# Mean nearest-neighbour distance and elastic constant C13 across crystals of space group R32

The table below lists 8 crystals of space group R32 with their mean nearest-neighbour distance and elastic constant C13, all calculated with MACE-MPA-0 in MACE 0.3.16.

```
crystal,mean nearest-neighbour distance (Å),C13 (GPa)
PtMo2,2.76,166.2
LiCuRu2O6,1.91,142.3
Hf3CN,2.26,135.1
SnSiO3,1.93,119.1
CrSbO3,2.11,115.0
CdSnO3,2.13,90.0
AlFeO3,1.95,81.4
GaInTe3,2.82,25.8
```

The mean nearest-neighbour distance does not follow the elastic constant C13 in any clear way across these crystals. GaInTe3 has the largest mean nearest-neighbour distance in the table at 2.82 Å, and LiCuRu2O6 the smallest mean nearest-neighbour distance at 1.91 Å.